We calculate the mean nearest-neighbour distance and formation energy of 13 crystals that contain niobium with r2SCAN in VASP 6.6.1 and collect the values in the table below.

```
crystal             mean nearest-neighbour distance (Å)  formation energy (eV/atom)
NbAl6W2 (C222)                                    2.642                      -0.070
TaNb3N4 (C2)                                      2.216                      -1.341
TaNbO5 (Pm)                                       1.926                      -3.012
Zr3NbWMoN6 (Cm)                                   2.201                      -1.155
Ti2NbCN2 (Amm2)                                   2.136                      -1.492
TaNbW2S7O (Cm)                                    2.266                      -0.967
TaNbVC3 (P-3m1)                                   2.175                      -0.641
TiTa2NbGe4 (I-4m2)                                2.598                      -0.154
Ta2NbC3 (Cmmm)                                    2.227                      -0.723
Ba2NbSnO6 (I4/m)                                  2.183                      -2.763
Ta2Nb4Se15 (Cm)                                   2.520                      -0.612
Hf2TiNbSe8 (Cmm2)                                 2.538                      -1.171
TaNbN2 (Pmmn)                                     2.189                      -1.101
```

A larger mean nearest-neighbour distance tends to go with a higher formation energy. Compare Hf2TiNbSe8 with TaNbVC3: Hf2TiNbSe8 has the larger mean nearest-neighbour distance (2.538 Å versus 2.175 Å) but the lower formation energy (-1.171 eV/atom versus -0.641 eV/atom). Crystals that contain oxygen (3 of them) reach a mean formation energy of -2.247 eV/atom, against -0.846 eV/atom for the rest. The formation energy peaks at -0.070 eV/atom for NbAl6W2 and bottoms out at -3.012 eV/atom for TaNbO5.